Maximum atomic spin moments of crystals of space group P2/c that contain oxygen

Using VASP and r2SCAN, the maximum atomic spin moments were calculated for 16 crystals of space group P2/c that contain oxygen, as listed in the table below. All calculations start from structures that had already been relaxed with PBE+U. Keep in mind that the mean atomic mass comes straight from the formula, not from the calculations.

\begin{tabular}{lrr}
\hline
crystal & max. spin moment of an atom (μB) & mean atomic mass (u) \\
\hline
MnMoO4 & 4.5 & 36 \\
TlFeW2O8 & 4.1 & 63 \\
KV2FeO7 & 4.1 & 28 \\
NaV2FeO7 & 4.1 & 27 \\
RbV2FeO7 & 4.1 & 32 \\
CsV2FeO7 & 4.1 & 37 \\
FeNiCu2O4 & 4.0 & 38 \\
Mn3GaAg2O8 & 3.9 & 41 \\
FeWO4 & 3.7 & 51 \\
Li2MnCoO4 & 2.9 & 24 \\
VCrAg2O4 & 2.9 & 48 \\
NaLi3Cr2O6 & 2.2 & 20 \\
NaVW2O8 & 1.8 & 47 \\
NiWO4 & 1.7 & 51 \\
RbNb2CoO7 & 0.0 & 40 \\
KV2CoO7 & 0.0 & 28 \\
\hline
\end{tabular}

Averaged over the 3 crystals that contain cobalt, the maximum atomic spin moment is 1.0 μB. For the rest it is 3.5 μB. In this table, the maximum atomic spin moment and the mean atomic mass show no clear relation.